The table lists the energy above the bulk, mean nearest-neighbour distance and layer spacing of 9 sheets that contain molybdenum. We calculate all values with PET-MAD-S 1.6+D3(BJ) in UPET.

```
crystal,form,energy above the bulk (J/m²),mean nearest-neighbour distance (Å),layer spacing (Å)
NbReMoS6,3 layers,0.50,2.40,6.1144
NbReMo2S8,2 layers,0.50,2.40,6.1233
WMoS4,4 layers,0.52,2.40,6.1451
Mo3Se2S4,2 layers,0.49,2.43,6.3338
MoSeS,5 layers,0.48,2.45,6.3586
Mo4Se5S3,2 layers,0.45,2.45,6.4938
MoTeSe,3 layers,0.46,2.60,6.8020
Mo2TeS3,2 layers,0.49,2.45,7.0190
Li2Mo6P3Cl3,2 layers,0.44,2.52,7.1457
```

At 7.1457 Å, the layer spacing of Li2Mo6P3Cl3 is the largest layer spacing in the table. The smallest layer spacing belongs to NbReMoS6, with 6.1144 Å. Most crystals follow one pattern here: the larger the layer spacing, the larger the mean nearest-neighbour distance. Mo2TeS3 does not follow this trend. Its layer spacing is larger than that of MoTeSe (7.0190 Å against 6.8020 Å), but its mean nearest-neighbour distance is smaller (2.45 Å against 2.60 Å).